### A table of band gaps for crystals of three elements

Below are the band gaps of 10 crystals of three elements. They come from revPBE+D3(BJ) calculations in GPAW 26.7.0. We used structures relaxed with PBEsol. The mean atomic mass comes from the chemical formula, not from the calculations.

| crystal | mean atomic mass (u) | band gap (eV) |
|---|---|---|
| Ga3As2P (Imm2) | 65 | 1.058 |
| Mg2Zn3O5 (Imm2) | 32 | 1.506 |
| HgCdSe2 (P3m1) | 118 | 0.000 |
| ZnSiO3 (Ibam) | 28 | 3.616 |
| Lu2BiSb (R-3m) | 170 | 0.000 |
| AlInO3 (R3c) | 38 | 2.578 |
| SnSiO4 (Pmn2_1) | 35 | 2.127 |
| CsSrBr3 (Pnma) | 92 | 4.934 |
| Al2SbAs (R3m) | 63 | 0.549 |
| In3Ag5Sn4 (Pmm2) | 113 | 0.000 |

Crystals with a higher mean atomic mass tend to have a smaller band gap. Compare CsSrBr3 with Mg2Zn3O5. The mean atomic mass of CsSrBr3 is higher, at 92 u against 32 u. But its band gap is larger, at 4.934 eV against 1.506 eV.